Computed Fermi velocities of selected crystals that contain platinum

For 10 crystals that contain platinum, the Fermi velocities given here were calculated with LDA, using VASP. The crystal structures had been relaxed with r2SCAN before these calculations. The mean atomic mass is not a result of the calculations but follows directly from the formula.

```
crystal     structure  mean atomic mass (u)  mean Fermi velocity (×10⁵ m/s)
Al2Pt    antifluorite                    83                           9.893
Cu2Pt          I4/mmm                   107                           7.978
AgPtBi2         P-3m1                   180                           7.456
NiPtSi2          P4mm                    77                           5.595
Cu3Pt      Cu3Au type                    96                           5.524
MnPt           P4/mmm                   125                           4.611
MnPt3      Cu3Au type                   160                           3.626
YPtSn    half-Heusler                   134                           2.808
LiSc2Pt       Heusler                    73                           2.297
LaPtSn   half-Heusler                   151                           1.693
```

For the crystals listed, the Fermi velocity and the mean atomic mass appear to be unrelated in any clear way. Of all entries, LaPtSn has the lowest Fermi velocity at 1.693 ×10⁵ m/s, and Al2Pt the highest at 9.893 ×10⁵ m/s.